Computed formation energy, mean nearest-neighbour distance and density of crystals that contain silicon

We calculated the formation energy, mean nearest-neighbour distance and density of 7 crystals that contain silicon with PBE. The calculations were run in ABINIT 10.8.3, and the results are collected in the table below.

\begin{tabular}{lrrrr}
\hline
crystal & structure & formation energy (eV/atom) & mean nearest-neighbour distance (Å) & density (g/cm³) \\
\hline
Sc2SiGeO7 & Cm & -2.8169 & 1.7622 & 3.726 \\
SiO2 & P3\_121 & -2.7630 & 1.6238 & 2.482 \\
WSi2GeO8 & Pm & -2.0897 & 1.8283 & 6.624 \\
SiCO4 & Cmmm & -0.8420 & 1.6147 & 3.465 \\
SiGe3 & P3m1 & 0.0330 & 2.4501 & 4.458 \\
Si3SnC4 & P-43m & 0.0841 & 1.9511 & 4.417 \\
Si5Sn2C & Cmm2 & 0.3523 & 2.2225 & 3.890 \\
\hline
\end{tabular}

Of the crystals listed, WSi2GeO8 has the highest density, at 6.624 g/cm³, and SiO2 has the lowest density, at 2.482 g/cm³. As a rule, crystals with a higher density also have a larger mean nearest-neighbour distance, though the tendency is not strict. Compare WSi2GeO8 with Si5Sn2C: the density of WSi2GeO8 is higher (6.624 g/cm³ against 3.890 g/cm³), while its mean nearest-neighbour distance is smaller (1.8283 Å against 2.2225 Å). This runs against the tendency. A mean density of 4.936 g/cm³ is found for the 3 crystals that contain germanium, against 3.563 g/cm³ for all other crystals in the table.